Crystals that contain tungsten: volume per atom, density and density of states near the Fermi level

The following table gives the volume per atom, density and density of states near the Fermi level for 8 crystals that contain tungsten. Every entry is the result of an LDA calculation performed with SIESTA.

```
crystal   structure  volume per atom (Å³)  density (g/cm³)  DOS within 0.2 eV of the Fermi level (states/eV per atom)
WMoP2Cl2      P-6m2                16.471             6.93                                                      0.734
AlCoCuW        P4mm                12.239            11.31                                                      0.570
Hf2VWC4        C2/m                10.578            12.56                                                      0.351
HfWC2          R-3m                10.887            14.73                                                      0.271
TaWMo          Fmm2                15.839            16.10                                                      0.463
TiWN2         P-6m2                 9.581            11.25                                                      0.241
Ta2WMoN4       P3m1                10.097            14.34                                                      0.293
CoPtW2         Pmm2                13.736            18.79                                                      0.558
```

Between volume per atom and density the table shows no evident connection. In g/cm³, the density is 1.6605 times the ratio of the mean atomic mass in u to the volume per atom in Å³. Of the crystals in the table, CoPtW2 has the highest density, 18.79 g/cm³, and WMoP2Cl2 the lowest, 6.93 g/cm³.

I note that volumes from LDA tend to be slightly smaller than measured ones, which makes the densities slightly too high. Calculations of this kind do not show whether all of these crystals can be made, and some of them exist only on paper.